Below are 11 crystals of space group I-4m2. Their bulk modulus, volume per atom and elastic constant C13 come from PET-OMat-S calculations carried out in UPET.

```
crystal,bulk modulus (GPa),volume per atom (Å³),C13 (GPa)
TaSi2C3,196.25,11.728,143.1
NbGa2Ru,161.34,15.465,133.3
CdCo4O5,116.75,13.092,108.7
LaEuV2O8,96.69,15.213,61.6
Ga2InSbN2,81.74,18.447,70.3
Ga3As2N,78.42,19.135,53.8
Al2GaAs3,64.24,23.631,45.9
Mg2Cd3TeS4,49.00,26.661,41.7
Mg5TeSe2S2,45.21,26.671,39.7
SrEuGe4,43.61,25.170,36.2
CsFeNiAs2,39.24,22.362,28.6
```

The highest bulk modulus belongs to TaSi2C3, at 196.25 GPa. The lowest belongs to CsFeNiAs2, at 39.24 GPa. Comparing any two crystals, the one with the higher bulk modulus usually has the higher elastic constant C13 too. For LaEuV2O8 and Ga2InSbN2, the bulk modulus is 96.69 GPa and 81.74 GPa, and the elastic constant C13 is 61.6 GPa and 70.3 GPa. Here the crystal with the higher bulk modulus has the lower elastic constant C13, against the tendency.